We use SIESTA to calculate, with PW91, the minimum direct gap and ionisation energy of 9 films that contain oxygen. The table collects the results. Before these calculations, we relax the crystal structures with PBE.

```
crystal	crystal structure	film	minimum direct gap (eV)	ionisation energy (eV)
Mg5ZnO6(100)	C2/m	9.0 Å	1.7	4.21
Ti2N2O(010)	Cmc2_1	9.1 Å	2.1	4.39
Ta2O5(010)	Pmmn	13.1 Å	2.0	5.38
LaAlO3(100)	I4/mcm	10.8 Å	3.7	6.14
LiAlO2(001)	P4_12_12	4.7 Å	3.5	6.15
ZnP2O6(001)	C2/c	7.1 Å	2.1	6.63
Li2TaSbO6(11-20)	R-3	10.4 Å	2.1	7.09
GeSnO4(010)	Cmmm	10.0 Å	0.8	7.12
NbBO4(110)	I4_1/amd	6.7 Å	2.7	7.78
```

Knowing the ionisation energy of a crystal in this table tells us little about its minimum direct gap. We find the largest minimum direct gap for LaAlO3(100), at 3.7 eV, and the smallest minimum direct gap for GeSnO4(010), at 0.8 eV.